Computed values for films that contain oxygen: ionisation energy, mean nearest-neighbour distance, electron affinity and band gap

The table below gives the ionisation energy, mean nearest-neighbour distance, electron affinity and band gap of 6 films that contain oxygen, calculated with HSE06 in the unnamed code.

| crystal | crystal structure | film | ionisation energy (eV) | mean nearest-neighbour distance (Å) | electron affinity (eV) | band gap (eV) |
|---|---|---|---|---|---|---|
| ThZrTiO6(010) | Cm | 7.8 Å | 7.13 | 1.95 | 2.076 | 5.054 |
| RbReO4(001) | I4_1/a | 6.5 Å | 8.62 | 1.93 | 2.568 | 6.056 |
| Mg2ZnCdO4(11-20) | P3m1 | 6.7 Å | 6.43 | 1.94 | 3.408 | 3.026 |
| Li3AlGa2O6(010) | Cm | 13.8 Å | 6.92 | 1.78 | 3.621 | 3.297 |
| SnO2(101) | rutile | 5.3 Å | 8.39 | 1.99 | 5.948 | 2.443 |
| SrSnO3(001) | Pnma | 8.6 Å | 6.92 | 2.10 | 4.071 | 2.852 |

Crystals with a larger band gap tend to have a smaller mean nearest-neighbour distance. ThZrTiO6(010) is an exception: its band gap is larger than that of Mg2ZnCdO4(11-20) (5.054 eV against 3.026 eV), yet its mean nearest-neighbour distance is larger (1.95 Å against 1.94 Å). At 2.10 Å, the mean nearest-neighbour distance of SrSnO3(001) is the largest in the table. The mean nearest-neighbour distance of Li3AlGa2O6(010), at 1.78 Å, is the smallest.